**Computed values for crystals of two elements: volume per atom and band gap**

For 12 crystals of two elements I ran PBE+D3 calculations in VASP. The table shows the resulting volume per atom and band gap. I didn't compute the mean atomic mass. It is simply worked out from the formula.

| crystal | structure | volume per atom (Å³) | mean atomic mass (u) | band gap (eV) |
|---|---|---|---|---|
| BiSb | P2_1/m | 33.6 | 165.37 | 0.00 |
| InBi | P4/nmm | 30.6 | 161.90 | 0.00 |
| AgBi | P4/mmm | 23.9 | 158.43 | 0.00 |
| LaTe | rock salt | 33.3 | 133.25 | 0.00 |
| CaSn3 | Cu3Au type | 26.4 | 99.05 | 0.00 |
| InSe | P6_3/mmc | 30.1 | 96.90 | 0.28 |
| ZnTe | wurtzite | 28.5 | 96.49 | 1.27 |
| As2Se3 | R-3m | 23.3 | 77.35 | 0.32 |
| RbH | rock salt | 26.7 | 43.24 | 2.90 |
| Na2S3 | Cmc2_1 | 20.9 | 28.43 | 1.17 |
| KC | Immm | 26.0 | 25.55 | 3.29 |
| KC | I4_1/acd | 26.1 | 25.55 | 3.27 |

I get a mean band gap of 0.00 eV for the 3 crystals that contain bismuth and 1.39 eV for all others. As a rough trend, the entries with a higher mean atomic mass have a smaller band gap. One case that doesn't fit is ZnTe compared with As2Se3. The mean atomic mass of ZnTe is 96.49 u and that of As2Se3 is 77.35 u, but the band gap of ZnTe (1.27 eV) is larger than the 0.32 eV of As2Se3.